Table of formation energy and lattice parameter a for crystals of space group P3m1 that contain selenium

This table gives the formation energy and lattice parameter a of 20 crystals of space group P3m1 that contain selenium. All values were calculated with optB88-vdW using CP2K.

```
crystal,formation energy (eV/atom),a (Å)
Cd6Te3Se2S,-0.57,4.5117
Bi2TeSe,-0.27,4.4133
Sb2TeSe,-0.15,4.2936
In4TeSeS2,-0.54,4.1057
Sc2TeSe,-1.30,3.9392
HfTeSe,-1.15,3.8876
SnSeS,-0.37,3.8518
Sc6TeSe5,-1.49,3.8501
Ga4TeSeS2,-0.61,3.8311
Pt2TeSe2S,-0.35,3.8172
Zr2WSnSe8,-0.81,3.7436
NbSn3Se3S5,-0.34,3.6636
NbSnSe3S,-0.47,3.6355
TiSnSeS3,-0.69,3.5755
WMoTe2Se2,-0.30,3.4814
Nb4TeSe4S3,-0.95,3.4760
Ta2NbReSe8,-0.66,3.4741
Re2TeSe3,0.06,3.4649
TaWSeS3,-1.05,3.2962
NbW3Se3S5,-0.89,3.2832
```

The lattice parameter a ranges from 3.2832 Å for NbW3Se3S5 to 4.5117 Å for Cd6Te3Se2S. In this table I see no clear relation between the formation energy and the lattice parameter a. Averaged over the 4 crystals that contain tungsten, the lattice parameter a is 3.4511 Å. For the remaining crystals, the mean is 3.8619 Å. Calculations of this kind cannot tell whether every crystal listed here can be synthesised, and some are known only as computed structures.